This table contains 9 crystals that contain zirconium with their Young's modulus, density, bulk modulus and transverse speed of sound, calculated with r2SCAN in the unnamed code.

| crystal | structure | Young's modulus (GPa) | density (g/cm³) | bulk modulus (GPa) | transverse speed of sound (km/s) |
|---|---|---|---|---|---|
| Zr3Ta5N8 | Amm2 | 474.8 | 12.09 | 316 | 3.963 |
| ZrV3N4 | Pm-3m | 436.3 | 6.46 | 301 | 5.182 |
| ZrTaC2 | P-3m1 | 497.2 | 10.23 | 281 | 4.491 |
| ZrN | rock salt | 398.8 | 7.25 | 264 | 4.697 |
| La4Zr3HfO14 | R-3m | 231.0 | 6.49 | 171 | 3.737 |
| ZrHfSiB | P4/mmm | 189.9 | 7.57 | 137 | 3.143 |
| ZrBe5 | P6/mmm | 276.0 | 3.63 | 129 | 5.766 |
| ZrSF2 | P4/mmm | 113.9 | 3.15 | 96 | 3.725 |
| BaZrTe3 | Pnma | 49.3 | 5.91 | 35 | 1.815 |

The data show a general tendency for density to increase as bulk modulus increases. ZrV3N4 and ZrHfSiB do not follow this tendency. The bulk modulus of ZrV3N4 is higher (301 GPa vs. 137 GPa), yet its density is lower than that of ZrHfSiB (6.46 g/cm³ vs. 7.57 g/cm³). The 3 crystals that contain nitrogen have a mean density of 8.60 g/cm³. For the others, the mean is 6.16 g/cm³.